Computed values of density, band gap and shortest interatomic distance for crystals of space group P2_1/c

For 6 crystals of space group P2_1/c, the density, band gap and shortest interatomic distance were obtained from PBEsol calculations carried out with the unnamed code, and the results are collected in the following table. The mean atomic mass is not a result of the calculations but follows directly from the chemical formula.

| crystal | density (g/cm³) | band gap (eV) | shortest distance (Å) | mean atomic mass (u) |
|---|---|---|---|---|
| ScOF | 3.9 | 4.6 | 2.061 | 26.65 |
| TiO2 | 4.6 | 2.2 | 1.866 | 26.62 |
| CoP2 | 5.3 | 0.5 | 2.177 | 40.29 |
| AgF2 | 5.4 | 0.0 | 2.074 | 48.62 |
| GeSe2 | 5.6 | 0.0 | 2.411 | 76.86 |
| HfO2 | 10.2 | 4.0 | 2.039 | 70.16 |

At the upper end of the range of densities stands HfO2 with 10.2 g/cm³, and at the lower end ScOF with 3.9 g/cm³. As a rule, those crystals whose density is higher also have a mean atomic mass that is higher. An exception is TiO2 compared with ScOF. Its density is higher: 4.6 g/cm³ versus 3.9 g/cm³. Its mean atomic mass is lower: 26.62 u versus 26.65 u. Although its atoms are heavier, ScOF is the less dense of the two because they take up more room, with a volume per atom of 11.3 Å³ against 9.5 Å³ for TiO2.

Measured band gaps are usually larger than those obtained with PBEsol.